Crystals of four elements: minimum direct gaps

Using VASP with r2SCAN+rVV10, we calculated the minimum direct gaps for 15 crystals of four elements. The table shows what came out. Before these calculations, the structures were relaxed with a different method, PBEsol. Note for the mean atomic mass: it comes from the formula alone, not from the calculations.

| crystal | structure | minimum direct gap (eV) | mean atomic mass (u) |
|---|---|---|---|
| SrLaGaO4 | I4mm | 4.00 | 51 |
| SrLaScO4 | I4mm | 3.77 | 48 |
| KTeCN | Pbcm | 3.08 | 48 |
| KLaTiO4 | I4mm | 2.52 | 41 |
| SrLaInO4 | I4mm | 4.10 | 58 |
| Ca2ScTaO6 | Pmm2 | 3.38 | 40 |
| RbLaTiO4 | I4mm | 3.00 | 48 |
| Si2GeSnO8 | C2 | 4.00 | 31 |
| Mg2Sn3SeS4 | Imm2 | 0.43 | 61 |
| Pb4TeSe2S | I4/mmm | 0.31 | 143 |
| Sc2CuAgCl8 | P-4 | 2.58 | 45 |
| KSeCN | Pbcm | 4.05 | 36 |
| Al2Ga3Sb3As2 | Cm | 0.74 | 78 |
| AlInB2N4 | P3m1 | 0.24 | 27 |
| SrLaAlO4 | I4mm | 3.73 | 45 |

For these crystals, the mean atomic mass and the minimum direct gap seem to vary independently of each other. SrLaInO4 has the largest minimum direct gap here, 4.10 eV, while AlInB2N4 has the smallest minimum direct gap, 0.24 eV. Taking only the 8 crystals that contain oxygen, we get a mean minimum direct gap of 3.56 eV. The other crystals give 1.63 eV. The series SrLaAlO4 3.73 eV, SrLaGaO4 4.00 eV, SrLaInO4 4.10 eV swaps one element for the next one down its group, and each step raises the minimum direct gap.